## Table of crystals that contain magnesium with volumes per atom

For 18 crystals that contain magnesium I calculated the volumes per atom with PET-OMat-S, using UPET 0.3.1, and collected the results in the table below. The mean atomic mass is listed for reference. It is fixed by the composition, not computed.

```
crystal,structure,mean atomic mass (u),volume per atom (Å³)
Mg14SnSb,Amm2,36.3,23.10
LiMg2,P6_3/mmc,18.5,21.57
MgNiTe4,P2_1/c,98.9,25.88
MgMnCu4Si2S8,Pm,40.4,18.78
MgZnF4,P-42_1m,27.6,11.80
MgZnNi2,Heusler,51.8,12.82
MgCdTe2,Pmc2_1,98.0,35.41
MgGeN2,P-6m2,31.2,11.39
Mg3NiO4,Pm-3m,24.5,9.57
Mg4Ta2O9,P-3c1,40.2,11.11
YMgInAu,F-43m,106.3,22.37
Mg3Zn3Ga4N8,C2,36.7,12.22
Mg2Sc2GaInC4,I-42m,37.1,15.62
MgCoF4,Cmmm,26.5,11.74
Sr2MgOsO6,Fm-3m,48.6,12.65
MgSn,rock salt,71.5,26.96
MgZr4AlC2,P-6m2,55.0,18.20
MgSiSbAs,I2_12_12_1,62.3,27.30
```

Volume per atom and mean atomic mass broadly move in the same direction in this set: a larger volume per atom tends to come with a higher mean atomic mass. LiMg2 and Mg4Ta2O9 go against the trend. The volume per atom is larger for LiMg2 (21.57 Å³ versus 11.11 Å³), but the mean atomic mass of LiMg2 (18.5 u) is lower than that of Mg4Ta2O9 (40.2 u). Another exception: Mg14SnSb has a larger volume per atom than MgZnNi2 (23.10 Å³ against 12.82 Å³), but its mean atomic mass is lower, 36.3 u compared with 51.8 u. Of all the entries, Mg3NiO4 has the smallest volume per atom (9.57 Å³), while MgCdTe2 has the largest (35.41 Å³).